# Crystals of space group Imm2: volume per atom and shear modulus

Listed below are the volume per atom and shear modulus of 17 crystals of space group Imm2, as calculated with MACE-MPA-0 in MACE.

| crystal | volume per atom (Å³) | shear modulus (GPa) |
|---|---|---|
| K2La2BiSb | 36.3 | 13.81 |
| In3SbP2 | 29.3 | 22.41 |
| Zn2NiTe3 | 27.7 | 16.87 |
| Hf2SeS3 | 24.1 | 24.24 |
| Ga3SbP2 | 23.5 | 37.59 |
| Al3SbP2 | 23.3 | 37.76 |
| HfTaNb2Si8 | 15.2 | 90.67 |
| Al7CoW4 | 14.6 | 47.88 |
| B3SbP2 | 13.8 | 62.65 |
| Ti3Al3Co2IrRu3 | 13.7 | 113.86 |
| Mg3CdSn2O8 | 12.6 | 55.39 |
| TiMo3CN | 12.3 | 79.19 |
| CoNi3Rh | 11.8 | 102.16 |
| Mg2ZnCdO4 | 10.9 | 68.05 |
| NbMoN2 | 10.5 | 154.86 |
| Hf2Ti2AlN5 | 10.4 | 138.20 |
| SiGe2SnO8 | 10.0 | 121.50 |

A larger volume per atom usually comes with a lower shear modulus in this table, with some exceptions. For HfTaNb2Si8 and Mg3CdSn2O8 the tendency is reversed: volume per atom 15.2 Å³ against 12.6 Å³, shear modulus 90.67 GPa against 55.39 GPa, so HfTaNb2Si8 has the larger volume per atom but the higher shear modulus.

With a volume per atom of 13.7 Å³ against 10.9 Å³ for Mg2ZnCdO4, Ti3Al3Co2IrRu3 has the larger volume per atom of the two. Here too the tendency fails, since the shear modulus of Ti3Al3Co2IrRu3 (113.86 GPa) is higher than that of Mg2ZnCdO4 (68.05 GPa). For the crystals that contain nitrogen, 3 in number, the mean shear modulus is 124.08 GPa. The rest come to 58.20 GPa.